# On the band gap and electron affinity of films with (010) faces

The following table gives calculated values of the band gap and electron affinity for 16 films with (010) faces. All calculations were carried out with HSE06@PBE in GPAW. The calculations started from structures that had already been relaxed with r2SCAN.

| crystal | crystal structure | film | band gap (eV) | electron affinity (eV) |
|---|---|---|---|---|
| AlIn2Sb2As(010) | Imm2 | 19.8 Å | 0.826 | 4.000 |
| AlBN2(010) | Cm | 5.3 Å | 3.214 | 2.655 |
| Cd4TeSeS2(010) | Cm | 6.4 Å | 2.483 | 3.763 |
| TlBS3(010) | P2_1/c | 11.8 Å | 2.858 | 2.487 |
| ZnSiAsP(010) | Cc | 11.6 Å | 1.442 | 4.335 |
| Au2O3(010) | Fdd2 | 9.6 Å | 1.241 | 6.244 |
| NaNO2(010) | Imm2 | 10.8 Å | 3.904 | 3.662 |
| PbSO3(010) | P2_1/m | 5.4 Å | 4.435 | 2.494 |
| Si3Sn(010) | Fmm2 | 4.8 Å, H-capped | 1.663 | 3.655 |
| PbCl2(010) | Pnma | 9.0 Å | 4.544 | 3.279 |
| LaCO(010) | C2/m | 4.0 Å | 5.032 | 0.805 |
| CdP2(010) | Pna2_1 | 5.5 Å | 1.498 | 3.337 |
| MgZnO2(010) | Pmc2_1 | 11.2 Å | 3.512 | 3.008 |
| HfO2(010) | P2_1/c | 5.2 Å | 3.457 | 1.632 |
| SrSO3(010) | P2_1/m | 5.3 Å | 5.445 | 1.290 |
| Ga2InAs3(010) | Cmc2_1 | 7.1 Å | 1.691 | 3.606 |

Among the crystals of the table, SrSO3(010) had the largest band gap, at 5.445 eV, and AlIn2Sb2As(010) the smallest, at 0.826 eV. In most cases, a crystal with a larger band gap than another had a smaller electron affinity. This did not hold for NaNO2(010) and TlBS3(010). The band gap of NaNO2(010) was larger (3.904 eV against 2.858 eV), while its electron affinity was larger (3.662 eV against 2.487 eV). The 3 crystals that contain arsenic had a mean band gap of 1.320 eV, the others one of 3.330 eV.